# Films that contain yttrium and their calculated surface energy, electron affinity, band gap and ionisation energy

This table reports calculated surface energy, electron affinity, band gap and ionisation energy for 18 films that contain yttrium. The calculations used PBEsol in VASP 6.6.1.

```
crystal          crystal structure    film  surface energy (J/m²)  electron affinity (eV)  band gap (eV)  ionisation energy (eV)
YAgTe2(100)                P-42_1m  10.4 Å                    0.5                     4.7            0.5                    5.20
YScAl2N4(11-20)               R-3m   6.2 Å                    2.1                     2.2            1.4                    3.57
Y2Hf2O7(010)                  C2/m   4.7 Å                    1.3                     1.9            3.2                    5.12
LuYO3(11-20)              P6_3/mmc   5.5 Å                    1.4                     1.9            2.3                    4.17
LaYO3(10-10)                   R32   6.9 Å                    0.9                     1.6            2.8                    4.43
YCuTe2(11-20)                 P3m1   6.4 Å                    0.6                     4.0            0.6                    4.65
YOF(0001)                     R-3m   6.3 Å                    1.1                     1.6            4.8                    6.39
NaLiY2Se4(010)                C2/m   6.1 Å                    0.9                     3.3            1.2                    4.44
YZnPO(11-20)                  R-3m   3.8 Å                    1.0                     3.0            1.8                    4.77
YScN2(010)                    C2/m   8.3 Å                    2.5                     2.7            0.3                    2.96
YAl2N3(110)                 Cmc2_1  10.0 Å                    1.8                     1.7            2.1                    3.80
LiYS2(11-20)                  R-3m   3.9 Å                    0.8                     2.6            3.0                    5.67
Y2ScGaN4(010)                   Cm   6.5 Å                    1.6                     2.0            1.2                    3.18
Ba2YNbO6(110)                Fm-3m   6.0 Å                    1.3                     2.7            2.4                    5.02
YNbSN2(11-20)                P-6m2   7.3 Å                    0.9                     4.8            0.7                    5.50
YSc2N3(110)                 I4/mmm   4.6 Å                    1.1                     2.7            0.3                    2.96
Y4InN5(010)                   Immm   7.3 Å                    1.1                     2.8            0.7                    3.52
YScIn2N4(11-20)               R-3m   6.7 Å                    2.0                     3.8            0.3                    4.06
```

A larger electron affinity generally goes with a smaller band gap in this set. YNbSN2(11-20) and YScN2(010) run counter to this trend. The electron affinity is 4.8 eV for YNbSN2(11-20) and 2.7 eV for YScN2(010), whereas the band gap is 0.7 eV and 0.3 eV, so that the band gap of YNbSN2(11-20) is larger despite its larger electron affinity. Separating the 6 crystals that contain oxygen from the others gives mean electron affinity values of 2.1 eV and 3.1 eV, respectively.